The following table gathers calculated values of the mean nearest-neighbour distance, density and Young's modulus for 6 crystals that contain indium. All of them come from PBEsol+D3(BJ) calculations carried out in VASP.

```
crystal   structure  mean nearest-neighbour distance (Å)  density (g/cm³)  Young's modulus (GPa)
CuInS2        P-4m2                                 2.31              5.0                   68.9
InCuSeS        Pmm2                                 2.34              5.5                   63.3
InCuSe2       P-4m2                                 2.43              6.0                   58.8
InSe       P6_3/mmc                                 2.63              5.8                   45.2
In4SbAs3      P-43m                                 2.64              5.8                   61.4
InTe       P6_3/mmc                                 2.78              6.1                   41.1
```

As a rule, crystals with a higher Young's modulus tend to have a lower density, though the tendency is not strict. The tendency breaks down for InCuSe2 and InSe: InCuSe2 has the higher Young's modulus of the two (58.8 GPa against 45.2 GPa), yet its density (6.0 g/cm³) is higher than that of InSe (5.8 g/cm³).

Of the crystals in the table, CuInS2 has the highest Young's modulus, at 68.9 GPa, and InTe the lowest, at 41.1 GPa. If we separate out the 3 crystals that contain copper, their mean Young's modulus comes to 63.7 GPa, while the rest average 49.2 GPa.